The following table gives calculated values of surface energy, band gap and work function for 8 films that contain germanium. The calculations were carried out in VASP 6.6.1 at the r2SCAN level.

| crystal | crystal structure | film | surface energy (J/m²) | band gap (eV) | work function (eV) |
|---|---|---|---|---|---|
| LaIrGe3(100) | I4mm | 6.6 Å | 1.07 | 0.000 | 4.092 |
| Cu2GeSe3(010) | Imm2 | 5.8 Å | 0.35 | 0.000 | 4.892 |
| Zr2TaGe2(101) | P4/mbm | 9.9 Å | 2.29 | 0.000 | 3.783 |
| IrGeP(110) | Pmn2_1 | 10.1 Å | 1.38 | 0.000 | 4.922 |
| ScAgGe(10-10) | P-62m | 13.8 Å | 1.43 | 0.000 | 3.787 |
| Th2SiGe(010) | Pmc2_1 | 11.7 Å | 1.52 | 0.000 | 3.317 |
| Th3Ge2(101) | P4/mbm | 5.5 Å | 1.52 | 0.000 | 3.189 |
| TiSiGe(100) | Fdd2 | 6.1 Å | 1.88 | 0.000 | 4.075 |

As a rule, though not without exceptions, the crystals with a higher surface energy are those with a smaller work function. One pair that departs from this trend is Zr2TaGe2(101) and Th3Ge2(101). Although the surface energy of Zr2TaGe2(101) is higher (2.29 J/m² compared with 1.52 J/m²), its work function of 3.783 eV is larger than the 3.189 eV found for Th3Ge2(101). The surface energy spans a range from 0.35 J/m² for Cu2GeSe3(010) up to 2.29 J/m² for Zr2TaGe2(101).